Recorded below are the electron affinity and minimum direct gap of 19 films that contain tellurium. Every value was calculated with LDA using GPAW 26.7.0. The structures used here come from an earlier relaxation carried out with PBEsol.

```
crystal,crystal structure,film,electron affinity (eV),minimum direct gap (eV)
Al2TeC(11-20),R3m,5.4 Å,4.43,0.182
RhAsTe(001),P2_13,6.2 Å,4.76,0.334
PbTe(110),rock salt,11.4 Å,4.56,0.348
TlBiTeSe(11-20),R3m,6.5 Å,4.43,0.387
TeS2(10-11),–,"10 Å, S at the surface",5.25,0.486
In4Te3O3(010),Cm,6.3 Å,5.06,0.492
Sn2Pb3Te3Se2(010),Imm2,12.5 Å,3.73,0.597
GeTe(11-20),R3m,12.5 Å,4.15,0.671
InAuTe2(11-20),P3m1,6.8 Å,4.46,0.740
Pb2TeSe(11-20),R-3m,8.9 Å,3.90,0.932
Bi4Te3S3(010),Cm,8.4 Å,4.00,0.946
As2Te2S(010),Cm,3.9 Å,4.38,1.227
Sn2TeS(010),Cm,4.3 Å,3.76,1.291
MgZnCdTe3(10-10),P6_3mc,11.6 Å,4.06,1.485
Cd2HgTe2Se(11-20),P3m1,4.5 Å,3.94,1.608
BaCaTe2(110),–,"10 Å, Ca at the surface",3.36,1.671
GaAgTe2(110),I-42d,4.5 Å,4.02,1.780
HgCdTe2(11-20),P3m1,4.6 Å,3.71,1.846
ZnBe2CdTe3Se(010),Cm,6.2 Å,3.87,1.951
```

Of the crystals in the table, ZnBe2CdTe3Se(010) has the largest minimum direct gap, at 1.951 eV, and Al2TeC(11-20) the smallest, at 0.182 eV. The electron affinity and the minimum direct gap broadly run against each other: crystals whose electron affinity is larger mostly have a smaller minimum direct gap. An exception is MgZnCdTe3(10-10): its electron affinity is larger than that of Sn2Pb3Te3Se2(010) (4.06 eV against 3.73 eV), yet its minimum direct gap is larger (1.485 eV against 0.597 eV). For Al2TeC(11-20) and As2Te2S(010) the electron affinity is nearly equal (4.43 eV, 4.38 eV), while the minimum direct gap differs markedly (0.182 eV, 1.227 eV).